LAMMPS was used to compute the shear modulus and minimum optical phonon frequency of 6 crystals of space group Cmmm that contain platinum with EAM. The table collects the results. No calculation went into the mean atomic mass. The formula determines it.

| crystal | mean atomic mass (u) | shear modulus (GPa) | min. optical phonon at Γ (cm⁻¹) |
|---|---|---|---|
| Fe2CoNi2Pt3 | 109.16 | 50 | 63.57 |
| CoNiPdPt | 104.78 | 54 | 67.79 |
| FeNi9Pt2 | 81.19 | 72 | 64.38 |
| Fe2Ni5Pt | 75.03 | 63 | 103.63 |
| Fe4Co5Pt | 71.31 | 68 | 24.12 |
| Fe2Ni9Pt | 69.58 | 72 | 69.10 |

Crystals with a higher shear modulus mostly have a lower mean atomic mass. The rule is not strict, though. Not every crystal fits. FeNi9Pt2 has a higher shear modulus than Fe4Co5Pt, 72 GPa against 68 GPa. Yet its mean atomic mass is higher, 81.19 u against 71.31 u.